Below, 10 crystals that contain mercury are compared by their Fermi velocity and density. Every entry is a calculated result, obtained with LDA in CP2K.

| crystal | structure | mean Fermi velocity (×10⁵ m/s) | density (g/cm³) |
|---|---|---|---|
| Hg2Pb | P6/mmm | 11.74 | 13.86 |
| Hg2Ge | antifluorite | 9.94 | 11.42 |
| HgSnTeSe | P4/mmm | 7.22 | 8.34 |
| HgCdTe2 | P4/mmm | 7.12 | 8.85 |
| HgPbSeS | P4/mmm | 6.57 | 9.21 |
| HgS | rock salt | 6.24 | 9.73 |
| HgTe2C | R3m | 4.94 | 8.30 |
| Hg2SbBr | R3m | 4.09 | 7.44 |
| Hg2BiBr | R3m | 4.08 | 8.13 |
| HgSe | P6_3/mmc | 3.39 | 8.60 |

A higher Fermi velocity usually goes together with a higher density in this table. The tendency does not hold for HgSnTeSe and HgS: HgSnTeSe has the higher Fermi velocity, 7.22 ×10⁵ m/s against 6.24 ×10⁵ m/s, but a lower density, 8.34 g/cm³ against 9.73 g/cm³. HgTe2C and HgSe likewise do not follow the tendency. With 4.94 ×10⁵ m/s, HgTe2C has a higher Fermi velocity than HgSe, which reaches 3.39 ×10⁵ m/s. The density of HgTe2C is nonetheless lower, at 8.30 g/cm³ against 8.60 g/cm³. The Fermi velocity ranges from 3.39 ×10⁵ m/s for HgSe to 11.74 ×10⁵ m/s for Hg2Pb.